**Maximum zone-centre phonon frequency without LO shift and mean nearest-neighbour distance of crystals of three elements**

For 10 crystals of three elements, the maximum zone-centre phonon frequency without LO shift and mean nearest-neighbour distance were calculated with MACE-MPA-0 using MACE and are given below.

```
crystal	structure	max. phonon at Γ, no LO shift (cm⁻¹)	mean nearest-neighbour distance (Å)
ScInN2	P4/nmm	588.66	2.24
TiNb2N3	Immm	504.72	2.15
Zr2HfN3	P2_1/m	481.59	2.26
Ti3NbCo8	R3m	362.82	2.49
Mg7MnAs4	P-42m	346.29	2.64
LiGa2Pt	Heusler	319.91	2.66
AlGaSe5	I-4	319.36	2.49
CaSi2Ge2	P-3m1	258.29	2.60
MgGeSe3	R-3	230.01	2.61
Li3YBr6	Fm-3m	218.95	2.96
```

With 588.66 cm⁻¹, the maximum zone-centre phonon frequency without LO shift of ScInN2 is the highest in the table. That of Li3YBr6, 218.95 cm⁻¹, is the lowest. As a rule, crystals whose maximum zone-centre phonon frequency without LO shift is higher have a smaller mean nearest-neighbour distance.

One departure is seen for Mg7MnAs4, whose maximum zone-centre phonon frequency without LO shift of 346.29 cm⁻¹ is higher than the 319.36 cm⁻¹ of AlGaSe5, while its mean nearest-neighbour distance of 2.64 Å is larger than the 2.49 Å of AlGaSe5. Crystals that contain nitrogen, 3 in number, average 524.99 cm⁻¹ in maximum zone-centre phonon frequency without LO shift, while the remaining crystals average 293.66 cm⁻¹.